## Results for point defects in crystals that contain osmium: distance to the site's neighbours and change in volume per atom

I used UPET 0.3.1 with PET-OMAD-S to calculate the distance to the site's neighbours and change in volume per atom for 9 point defects in crystals that contain osmium. The table gives the values I obtained.

| crystal | crystal structure | defect | mean distance to neighbours (Å) | change in volume (%) |
|---|---|---|---|---|
| LaOs4As12 | Im-3 | Zn-doped, cell of 34 atoms | 2.59 | 0.355 |
| YOs2 | P6_3/mmc | 25% Sc | 3.11 | −1.790 |
| Li2PtOsO6 | R-3 | Ta-doped, cell of 40 atoms | 1.96 | 1.072 |
| LuOs2 | P6_3/mmc | 8.33% Ta | 3.06 | −0.717 |
| V6OsGe | Pm-3 | Ga-doped, cell of 32 atoms | 2.66 | 0.119 |
| LiOsO3 | R-3c | Bi-doped, cell of 40 atoms | 2.22 | 3.128 |
| AgOsS3 | R3c | Ir-doped, cell of 30 atoms | 2.39 | 0.182 |
| Os2Si3 | Pbcn | P-doped, cell of 40 atoms | 2.64 | −0.143 |
| CuOsO3 | R-3c | Au-doped, cell of 40 atoms | 2.11 | 1.489 |

When I compared the change in volume per atom with the distance to the site's neighbours, a larger change in volume per atom was most of the time linked to a smaller distance to the site's neighbours. I noticed at least one case that does not fit. With 3.128 %, the change in volume per atom of Bi-doped LiOsO3 is larger than the 1.072 % of Ta-doped Li2PtOsO6, but the distance to the site's neighbours of Bi-doped LiOsO3 is larger, at 2.22 Å against 1.96 Å. The distance to the site's neighbours ranges from 1.96 Å for Ta-doped Li2PtOsO6 to 3.11 Å for YOs2 with 25% Sc. For the 3 crystals that contain oxygen, I got a mean distance to the site's neighbours of 2.10 Å, compared with 2.74 Å for all other crystals in the table.